Here we have 6 point defects in crystals that contain scandium, and for each one the table lists the outward shift of the neighbours and maximum shift of a host atom, all calculated with MACE-MPA-0+D3(BJ) in MACE 0.3.16.

```
crystal    crystal structure                                                                                defect  mean outward shift of neighbours (Å)  max. shift of a host atom (Å)
Sc2GaN3                P-3m1  N vacancy (next to 6 Sc), −0.5% biaxial strain in the (0001) plane, cell of 23 atoms                                  0.05                          0.052
ScInN2                Pmn2_1                                                   In-on-Sc antisite, cell of 32 atoms                                  0.08                          0.106
ScAlInN3               P-3m1                                                          Sc vacancy, cell of 47 atoms                                  0.10                          0.153
LuScTa2O8                 P2                             O vacancy (next to 1 Lu, 1 Sc and 1 Ta), cell of 23 atoms                                  0.10                          0.133
NaScO2                  R-3m                                                           O vacancy, cell of 27 atoms                                  0.10                          0.102
Sc3AlN4                 C2/m                                   N vacancy (next to 2 Al and 4 Sc), cell of 31 atoms                                  0.11                          0.178
```

Broadly, crystals with a larger outward shift of the neighbours also have a larger maximum shift of a host atom, though not every pair follows this. One exception is the O vacancy in NaScO2 against the In-on-Sc antisite in ScInN2: the O vacancy in NaScO2 has the larger outward shift of the neighbours (0.10 Å against 0.08 Å), yet its maximum shift of a host atom is smaller, 0.102 Å against 0.106 Å. Nothing in the table has a maximum shift of a host atom above that of the N vacancy in Sc3AlN4, 0.178 Å, or below that of the N vacancy in Sc2GaN3, 0.052 Å.